For 13 point defects in crystals that contain zirconium, we collect here the outward shift of the neighbours, defect formation energy and maximum shift of a host atom as calculated with MACE-MPA-0 using MACE 0.3.16.

```
crystal	crystal structure	defect	mean outward shift of neighbours (Å)	defect formation energy (eV)	max. shift of a host atom (Å)
Zr2HfN3	P-3m1	Hf-on-Zr antisite (site 2 of 2), cell of 36 atoms	0.0	-0.19	0.03
Zr3Hf2NbN6	P2/m	N vacancy (next to 2 Hf, 2 Nb and 2 Zr), cell of 23 atoms	0.0	2.48	0.08
LiYZrHf	P3m1	Li-on-Zr antisite, cell of 36 atoms	0.0	0.85	0.06
ZrHf5N6	C2/m	Zr-on-Hf antisite (site 1 of 3), cell of 36 atoms	0.1	0.13	0.06
Zr3N4	I-43d	N vacancy, cell of 27 atoms	0.1	3.41	0.21
Zr6CN5	P-3m1	N vacancy (site 1 of 3), cell of 35 atoms	0.1	3.23	0.08
ZrWSi	P-62m	Zr-on-W antisite, cell of 27 atoms	0.1	-0.09	0.08
ZrTa4C5	I4/m	Ta vacancy, cell of 29 atoms	0.1	4.57	0.11
ZrHf3C2N2	Pmm2	Hf vacancy (site 2 of 3), cell of 31 atoms	0.1	5.05	0.11
ZrHfN2	P-3m1	Hf vacancy (site 1 of 2), cell of 35 atoms	0.1	2.31	0.12
ZrHfSO3	Pmm2	S vacancy, cell of 23 atoms	0.2	3.35	0.24
ZrTiTe2Se2	–	Te vacancy (next to 2 Ti and 1 Zr), sheet, cell of 35 atoms	0.3	1.11	0.35
Zr2Al4C5	R-3m	Al vacancy (site 1 of 2), cell of 43 atoms	0.8	4.16	1.03
```

The maximum shift of a host atom spans from 0.03 Å for the Hf-on-Zr antisite in Zr2HfN3 up to 1.03 Å for the Al vacancy in Zr2Al4C5. Looking down the table, the crystals with a larger outward shift of the neighbours mostly show a larger maximum shift of a host atom as well. Not every crystal follows this pattern. Compare the Zr-on-Hf antisite in ZrHf5N6 and the N vacancy in Zr3Hf2NbN6, whose outward shift of the neighbours values are 0.1 Å and 0.0 Å, respectively. Although the outward shift of the neighbours of the Zr-on-Hf antisite in ZrHf5N6 is larger, its maximum shift of a host atom (0.06 Å) is smaller than that of the N vacancy in Zr3Hf2NbN6 (0.08 Å). The defects are neutral, and their energies refer to atoms exchanged with the pure elements.